### Crystals that contain germanium: Poisson's ratio and Young's modulus

The table below lists the Poisson's ratio and Young's modulus of 9 crystals that contain germanium, all calculated with MACE-MPA-0+D3(BJ) in MACE.

```
crystal     structure  Poisson's ratio  Young's modulus (GPa)
ZrGeO4         P4/nbm            0.353                    200
Na2GeS3        Cmc2_1            0.346                     31
SiGeS4           Pbcm            0.339                     20
In2GeSnO7          Cm            0.316                    109
Hf3Ge3N4O6       Amm2            0.309                    171
Zn2GePb2O8       C2/m            0.293                     80
HfCd2GeO6          R3            0.290                    215
SiGeS4         I4_1/a            0.261                     33
Si2GePbO8          C2            0.148                     38
```

No crystal here goes above the Poisson's ratio of ZrGeO4, which is 0.353, or below that of Si2GePbO8, which is 0.148. Knowing the Poisson's ratio of a crystal here tells you little about its Young's modulus. The mean Poisson's ratio is 0.249 among the 3 crystals that contain silicon, compared with 0.318 among the rest.